Table of density, elastic constant C44 and Fermi velocity for crystals that contain palladium

We ran r2SCAN calculations in the unnamed code for 10 crystals that contain palladium. The table shows the resulting density, elastic constant C44 and Fermi velocity. The mean atomic mass is not a calculated result. It follows from the formula.

```json
[
  {"crystal": "AlPd", "structure": "CsCl type", "mean atomic mass (u)": 66.70, "density (g/cm³)": 7.8, "C44 (GPa)": 91, "mean Fermi velocity (×10⁵ m/s)": 10.334},
  {"crystal": "LiPd2Si", "structure": "Heusler", "mean atomic mass (u)": 61.97, "density (g/cm³)": 8.0, "C44 (GPa)": 78, "mean Fermi velocity (×10⁵ m/s)": 8.205},
  {"crystal": "CuPdSn2", "structure": "P-3m1", "mean atomic mass (u)": 101.85, "density (g/cm³)": 8.7, "C44 (GPa)": 62, "mean Fermi velocity (×10⁵ m/s)": 10.672},
  {"crystal": "LiPd2Ge", "structure": "Heusler", "mean atomic mass (u)": 73.10, "density (g/cm³)": 8.9, "C44 (GPa)": 72, "mean Fermi velocity (×10⁵ m/s)": 7.746},
  {"crystal": "LiPd2Sn", "structure": "Heusler", "mean atomic mass (u)": 84.62, "density (g/cm³)": 9.0, "C44 (GPa)": 59, "mean Fermi velocity (×10⁵ m/s)": 9.274},
  {"crystal": "AuPdSnSb", "structure": "P3m1", "mean atomic mass (u)": 135.97, "density (g/cm³)": 10.4, "C44 (GPa)": 31, "mean Fermi velocity (×10⁵ m/s)": 8.971},
  {"crystal": "LiPd2Pb", "structure": "Heusler", "mean atomic mass (u)": 106.75, "density (g/cm³)": 10.7, "C44 (GPa)": 39, "mean Fermi velocity (×10⁵ m/s)": 8.429},
  {"crystal": "Pd3Mo", "structure": "I4/mmm", "mean atomic mass (u)": 103.80, "density (g/cm³)": 11.7, "C44 (GPa)": 127, "mean Fermi velocity (×10⁵ m/s)": 4.005},
  {"crystal": "TaPd", "structure": "P4/nmm", "mean atomic mass (u)": 143.69, "density (g/cm³)": 14.6, "C44 (GPa)": 119, "mean Fermi velocity (×10⁵ m/s)": 4.784},
  {"crystal": "PdIr3", "structure": "Cu3Au type", "mean atomic mass (u)": 170.77, "density (g/cm³)": 19.8, "C44 (GPa)": 177, "mean Fermi velocity (×10⁵ m/s)": 3.735}
]
```

- Compare the Fermi velocity and elastic constant C44 columns. Mostly, where the Fermi velocity is higher, the elastic constant C44 is lower.
- Compare AlPd (Fermi velocity 10.334 ×10⁵ m/s, elastic constant C44 91 GPa) with LiPd2Pb (Fermi velocity 8.429 ×10⁵ m/s, elastic constant C44 39 GPa). AlPd has the higher Fermi velocity, yet the higher elastic constant C44.
- The elastic constant C44 is highest for PdIr3 (177 GPa) and lowest for AuPdSnSb (31 GPa).
- Going down a group gives this series: LiPd2Si 78 GPa, LiPd2Ge 72 GPa, LiPd2Sn 59 GPa, LiPd2Pb 39 GPa. The elastic constant C44 drops with every step.